We calculated elastic constant C12, mean nearest-neighbour distance and elastic constant C33 for 16 crystals of space group I4/mmm. All values come from PET-OMat-S calculations carried out in UPET.

| crystal | C12 (GPa) | mean nearest-neighbour distance (Å) | C33 (GPa) |
|---|---|---|---|
| AlSn2 | 28 | 3.0280 | 23.86 |
| LiHf2 | 36 | 3.0225 | 29.13 |
| CsHf2P2 | 57 | 2.8719 | 43.37 |
| Li3BrCl2 | 10 | 2.5356 | 46.19 |
| Ba2ZrTe4 | 16 | 3.0156 | 65.05 |
| BaCu2Se2 | 25 | 2.6982 | 95.80 |
| CoNi2Sn6 | 71 | 2.6928 | 135.96 |
| TiMn2Ga5 | 76 | 2.6157 | 167.40 |
| Al2CoNi | 50 | 2.4679 | 188.07 |
| Nb2Cu3 | 179 | 2.6483 | 202.85 |
| Cu2Ir | 151 | 2.5825 | 209.97 |
| Ni2Pd | 116 | 2.5103 | 223.46 |
| YAg2B2C | 147 | 1.9629 | 234.97 |
| V3Cu2 | 146 | 2.5368 | 260.60 |
| ZrCr2N3 | 103 | 2.0535 | 408.31 |
| Ti2NbN3 | 228 | 2.1119 | 549.79 |

As a rule, though not without exceptions, the mean nearest-neighbour distance is smaller for crystals whose elastic constant C33 is higher. The tendency does not hold for Nb2Cu3 and Li3BrCl2. Although the elastic constant C33 of Nb2Cu3 is higher (202.85 GPa compared with 46.19 GPa), its mean nearest-neighbour distance of 2.6483 Å is larger than the 2.5356 Å of Li3BrCl2. The largest mean nearest-neighbour distance in the table belongs to AlSn2 (3.0280 Å), the smallest to YAg2B2C (1.9629 Å).